# Calculated volume per atom and formation energy for crystals of space group P-3m1

I used CP2K with optB88-vdW to calculate the volume per atom and formation energy of the 14 crystals of space group P-3m1 in this table.

```
crystal    volume per atom (Å³)  formation energy (eV/atom)
ZrTi2N3                    10.5                      -1.967
CdGe2Br6                   29.9                      -1.005
CdGe2Cl6                   25.7                      -1.137
Hf2TiSe6                   24.6                      -1.321
Ge3Se2S4                   21.5                      -0.248
TaWS4                      18.9                      -1.193
Pb2Bi2Te5                  37.5                      -0.290
CdGe2I6                    37.8                      -0.818
TiNb2N3                    10.4                      -1.502
ScAuTe2                    26.6                      -0.673
Au2Ge2Te5                  27.0                      -0.031
HfNb2N3                    11.1                      -1.537
TiNbAlC                    14.4                      -0.681
TaNbS4                     19.7                      -1.322
```

On the whole, the formation energy is higher where the volume per atom is larger. I note CdGe2Br6 against Ge3Se2S4 as an exception: the volume per atom is 29.9 Å³ vs. 21.5 Å³, so the volume per atom of CdGe2Br6 is larger, while its formation energy, -1.005 eV/atom, is lower than the -0.248 eV/atom I get for Ge3Se2S4. I get the largest volume per atom for CdGe2I6, at 37.8 Å³, and the smallest volume per atom for TiNb2N3, at 10.4 Å³. Averaged over the 3 crystals that contain nitrogen, the volume per atom is 10.7 Å³. For the rest it is 25.8 Å³.